Calculated density, minimum optical phonon frequency and estimated Vickers hardness of crystals of space group Amm2

The table lists the density, minimum optical phonon frequency and estimated Vickers hardness of 9 crystals of space group Amm2, calculated with PBEsol in VASP.

```
crystal     density (g/cm³)  min. optical phonon at Γ (cm⁻¹)  estimated Vickers hardness (GPa)
AlB3As4               4.676                               69                              12.1
AlB3P4                2.771                               93                              14.9
In4As3P               5.392                               42                               4.1
Si5Ge3                3.548                               76                               8.8
Si7C                  2.502                               84                               9.4
Al2Ga2AsP3            3.590                               66                               7.1
Al3GaSb4              4.539                               44                               4.4
Si7Sn                 3.026                               56                               7.9
AlB3N4                3.414                              309                              32.4
```

As a tendency, crystals with a higher estimated Vickers hardness also showed a higher minimum optical phonon frequency. One exception was AlB3As4: its estimated Vickers hardness was higher than that of Si5Ge3 (12.1 GPa against 8.8 GPa), yet its minimum optical phonon frequency was lower (69 cm⁻¹ against 76 cm⁻¹).